**Ionisation energy and band gap of films with (010) faces**

For 12 films with (010) faces, the ionisation energy and band gap were computed at the PBEsol+D3(BJ) level in GPAW 26.7.0 and are listed here. We did not relax the structures again. They had been relaxed earlier with r2SCAN.

```
crystal             crystal structure    film  ionisation energy (eV)  band gap (eV)
Ga6As5P(010)                       Cm   6.0 Å                   5.152          0.293
AlIn2P3(010)                       Cc  10.5 Å                   5.344          1.438
Ge2SnN4(010)                   P2_1/m   8.0 Å                   5.794          0.252
AlGa2As2P(010)                     Cm   7.9 Å                   5.266          1.108
NaNO2(010)                       Imm2  10.8 Å                   6.264          1.933
ZnCdSeS(010)                   Pmc2_1  21.1 Å                   5.638          1.161
Ag4TeSe(010)                       Pc   8.7 Å                   4.897          0.575
Mg2Zn4Te3S3(010)                   Cm  12.4 Å                   5.511          1.718
LiInSe2(010)                   Pna2_1   4.2 Å                   6.167          2.256
CsBaI3(010)                      Pnma  10.5 Å                   5.817          3.575
Al3GaIn2As3P3(010)                 Cm  18.2 Å                   5.245          1.065
Cd3Te2Se(010)                    Imm2  13.5 Å                   5.355          1.074
```

CsBaI3(010) came out with the largest band gap, 3.575 eV, while Ge2SnN4(010) had the smallest band gap, 0.252 eV. As a tendency, a higher ionisation energy went with a larger band gap in this table. An exception to this was found in Ge2SnN4(010) compared with AlGa2As2P(010): 5.794 eV against 5.266 eV for the ionisation energy, which is higher for Ge2SnN4(010), but 0.252 eV against 1.108 eV for the band gap, which is smaller for Ge2SnN4(010). The ionisation energy hardly separated Ge2SnN4(010) (5.794 eV) from CsBaI3(010) (5.817 eV). The band gap did: 0.252 eV for Ge2SnN4(010), 3.575 eV for CsBaI3(010).